## Calculated distance to the site's neighbours and substitution energy for point defects in crystals that contain aluminium

The following distance to the site's neighbours and substitution energy of 11 point defects in crystals that contain aluminium were calculated with MACE 0.3.16 at the MACE-MPA-0 level.

\begin{tabular}{lrrrr}
\hline
crystal & crystal structure & defect & mean distance to neighbours (Å) & substitution energy (eV) \\
\hline
TiAl3 & I4/mmm & Ta-doped, cell of 32 atoms & 2.809 & 0.54 \\
AlCoAg & P3m1 & Li-doped, cell of 27 atoms & 2.837 & -0.77 \\
GaAl3As4 & Cm & Si-doped, cell of 32 atoms & 2.414 & 0.72 \\
AlGa3PN3 & P3m1 & O-doped, cell of 32 atoms & 2.079 & -1.89 \\
AlN & wurtzite & Cl-doped, cell of 72 atoms & 2.314 & 3.10 \\
Al3Pd4Ge & R3 & Sn-doped, cell of 32 atoms & 2.701 & 0.15 \\
Al5Mo & P6\_322 & V-doped, cell of 36 atoms & 2.772 & 0.62 \\
Zr2AlC & P6\_3/mmc & B-doped, cell of 32 atoms & 2.340 & 0.95 \\
AlInS3 & R3c & Ge-doped, cell of 30 atoms & 2.549 & 1.12 \\
MnAl2Cu & P4/mmm & Ni-doped, cell of 32 atoms & 2.648 & -0.90 \\
Al & I4/mmm & Be-doped, cell of 36 atoms & 2.792 & 0.73 \\
\hline
\end{tabular}

The distances to the site's neighbours span 2.079 Å (O-doped AlGa3PN3) to 2.837 Å (Li-doped AlCoAg). The substitution energy and the distance to the site's neighbours show no clear relation in this table.

The defects are neutral, and their energies are for atoms exchanged with the pure elements.